# Calculated density and band gap for crystals that contain oxygen

The table lists density and band gap for 12 crystals that contain oxygen. All values were calculated with PBE in CP2K.

| crystal | density (g/cm³) | band gap (eV) |
|---|---|---|
| ZrSiO4 (P-3m1) | 2.208 | 3.995 |
| RbO (Immm) | 3.586 | 1.740 |
| SrCaFe2O6 (P4/mmm) | 4.952 | 0.000 |
| ZrTiO4 (P2_1) | 5.097 | 2.569 |
| Ca2VBiO6 (I4/m) | 5.348 | 0.848 |
| BaTiO3 (Pm) | 5.734 | 2.342 |
| YNbO4 (P-4m2) | 5.797 | 1.610 |
| BaSrMo2O6 (P4/mmm) | 6.405 | 0.000 |
| ZrHf2GeO8 (C222) | 6.724 | 3.733 |
| CeO2 (fluorite) | 6.956 | 1.853 |
| YTaO4 (P-4m2) | 7.981 | 2.397 |
| HfTaO4 (I4_1/a) | 10.614 | 0.000 |

Density ranges from 2.208 g/cm³ for ZrSiO4 to 10.614 g/cm³ for HfTaO4. Sorting by density does not put the band gap in any clear order.